Values of defect formation energy and density of states near the Fermi level are given for 12 oxygen interstitials. All were calculated with PBEsol in VASP.

```
crystal,crystal structure,defect,defect formation energy (eV),DOS within 0.4 eV of the Fermi level (states/eV per atom)
Ti2N,I4_1/amd,"O interstitial, cell of 31 atoms",-5.0,0.48
Si11C,Cm,"O interstitial, cell of 37 atoms",-2.9,0.10
LaC2,I4/mmm,"O interstitial, cell of 25 atoms",-2.7,0.26
SiGe2Sn,R3m,"O interstitial, cell of 33 atoms",-2.6,0.08
SrZrNi4P4,C2/m,"O interstitial, cell of 31 atoms",-0.8,0.36
GaMo2C,P6_3/mmc,"O interstitial, cell of 33 atoms",-0.7,0.55
HfN,NiAs type,"O interstitial, cell of 37 atoms",-0.6,0.23
Zr5HfN6,P2/m,"O interstitial, cell of 25 atoms",-0.2,0.28
Ba3Ti2TaO9,P4/mmm,"O interstitial, cell of 31 atoms",-0.2,0.00
Zr2Hf2C3N,R-3m,"O interstitial, cell of 33 atoms",0.8,0.19
RhRu,R-3m,"O interstitial, cell of 33 atoms",1.4,1.08
IrO2,rutile,"O interstitial, cell of 25 atoms",3.6,0.45
```

A relation between defect formation energy and density of states near the Fermi level cannot be made out from these values. The defects considered carry no charge. Atoms added or removed are exchanged with the pure elements.